Calculations with LDA in VASP were carried out for 11 crystals that contain nickel, and the resulting mean nearest-neighbour distance and density are collected in the table. The column with the mean atomic mass is derived from the formula, not from the calculated results.

| crystal | structure | mean nearest-neighbour distance (Å) | density (g/cm³) | mean atomic mass (u) |
|---|---|---|---|---|
| Al4Ni3Ag | Im-3m | 2.527 | 6.55 | 49 |
| NiPd6Si | P4/mmm | 2.650 | 11.20 | 91 |
| TiNiGe | half-Heusler | 2.404 | 6.96 | 60 |
| NiIrSi4 | C2/m | 2.351 | 7.17 | 61 |
| Ta2Ni | I4/mcm | 2.525 | 15.63 | 140 |
| La2NiSi3 | P-6m2 | 2.584 | 5.85 | 70 |
| Ni2B | I4/mcm | 2.091 | 8.57 | 43 |
| NiRu | R-3m | 2.538 | 11.26 | 80 |
| Co3NiSi8 | Cmmm | 2.283 | 5.15 | 38 |
| LaNiSi | I4_1md | 2.546 | 6.48 | 75 |
| Fe5Co3Ni2 | P4/mmm | 2.395 | 9.01 | 57 |

Mean nearest-neighbour distance and mean atomic mass follow each other loosely: the crystals with a larger mean nearest-neighbour distance are mostly those with a higher mean atomic mass. An exception is found for La2NiSi3 and Ta2Ni: La2NiSi3 has the larger mean nearest-neighbour distance of the two (2.584 Å against 2.525 Å), yet its mean atomic mass is lower (70 u against 140 u). The smallest mean nearest-neighbour distance is obtained for Ni2B (2.091 Å) and the largest mean nearest-neighbour distance for NiPd6Si (2.650 Å). Ta2Ni and NiRu have almost the same mean nearest-neighbour distance (2.525 Å and 2.538 Å), but clearly differ in mean atomic mass (140 u and 80 u).